The table below lists density and Poisson's ratio for 10 crystals that contain aluminium, all calculated with vdW-DF-cx in SIESTA.

| crystal | density (g/cm³) | Poisson's ratio |
|---|---|---|
| KNaAl2Te4 (I422) | 4.28 | 0.25 |
| AlGa2Sb3 (I-4m2) | 4.95 | 0.26 |
| ScAl3 (Cu3Au type) | 3.03 | 0.18 |
| LiTiAlPd (F-43m) | 5.43 | 0.24 |
| AlN (wurtzite) | 3.21 | 0.25 |
| GaAlN2 (P3m1) | 4.65 | 0.26 |
| Al3CuP2Te2 (P-4m2) | 3.96 | 0.30 |
| LiHfAlPd (F-43m) | 8.47 | 0.26 |
| LiMgAl (half-Heusler) | 1.49 | 0.41 |
| Al3CuP2Se2 (P-4m2) | 3.51 | 0.31 |

In this table, the Poisson's ratio and the density show no clear relation to each other. The Poisson's ratio runs from 0.18 for ScAl3 up to 0.41 for LiMgAl.